Listed: 9 point defects in crystals that contain indium, with their maximum atomic spin moment and maximum gap near the Fermi level from LDA calculations in SIESTA 5.4.2. Structures: relaxed with r2SCAN before these calculations.

| crystal | crystal structure | defect | max. spin moment of an atom (μB) | max. gap near the Fermi level (eV) |
|---|---|---|---|---|
| In2O3 | R-3c | Pd-doped, cell of 30 atoms | 0.494 | 0.784 |
| In2Se3 | – | P-doped, sheet, cell of 30 atoms | 0.549 | 0.791 |
| InGaZnO4 | R3m | N-doped, cell of 28 atoms | 0.550 | 0.999 |
| ScInN2 | Pmc2_1 | In vacancy, cell of 31 atoms | 0.590 | 1.327 |
| Al3Ga2InN6 | Cm | C-doped, cell of 36 atoms | 0.494 | 1.427 |
| AlInO3 | R3c | In vacancy, cell of 39 atoms | 0.531 | 2.188 |
| TaInO4 | P2/c | Re-doped, cell of 24 atoms | 1.280 | 2.194 |
| Al4GaInN6 | Cm | C-doped, cell of 48 atoms | 0.510 | 2.194 |
| ScInO3 | R-3 | Sc vacancy, cell of 39 atoms | 0.524 | 2.808 |

The Sc vacancy in ScInO3 has the largest maximum gap near the Fermi level in the table, 2.808 eV, and Pd-doped In2O3 the smallest, 0.784 eV. Maximum atomic spin moment and maximum gap near the Fermi level appear unrelated in these data.